The calculations used PBE as implemented in GPAW. They were carried out for 12 films with (001) faces. The table gives the resulting electron affinity, ionisation energy and surface energy.

```
crystal	crystal structure	film	electron affinity (eV)	ionisation energy (eV)	surface energy (J/m²)
GeO2(001)	P4_12_12	11.0 Å	6.2	8.1	1.4
MgTiO3(001)	C2/m	17.8 Å	5.8	8.0	0.7
HfO2(001)	P2_1/c	5.3 Å	2.8	7.1	1.2
BaF2(001)	Pnma	8.0 Å	1.1	6.9	0.4
TiO2(001)	I4_1/amd	12.1 Å	4.8	6.2	1.0
Li2CO3(001)	C2/c	11.5 Å	0.7	5.9	0.3
SnF2(001)	P4_12_12	10.6 Å	2.3	5.6	0.1
ZnP2(001)	P2_1/c	3.7 Å	4.5	5.4	0.5
TlI(001)	rock salt	14.2 Å	2.6	5.2	0.1
ZnAs(001)	Pbca	7.6 Å	3.9	4.7	0.4
Ag2Se(001)	P2_12_12_1	3.8 Å	4.0	4.5	0.2
CoSbS(001)	P2_13	5.8 Å	4.4	4.4	0.7
```

Taken together, the 5 crystals that contain oxygen average 0.9 J/m² in surface energy. The remaining crystals average 0.3 J/m². The electron affinity and the surface energy tend to rise together. This holds for most, though not necessarily all, entries. Compare ZnP2(001) with HfO2(001). ZnP2(001) has the larger electron affinity of the two, 4.5 eV against 2.8 eV. Its surface energy is still lower, 0.5 J/m² against 1.2 J/m². This pair is an exception. TlI(001) and Li2CO3(001) likewise contradict the tendency. Of the two, TlI(001) has the larger electron affinity (2.6 eV versus 0.7 eV). The surface energy of TlI(001) (0.1 J/m²) is still lower than that of Li2CO3(001) (0.3 J/m²).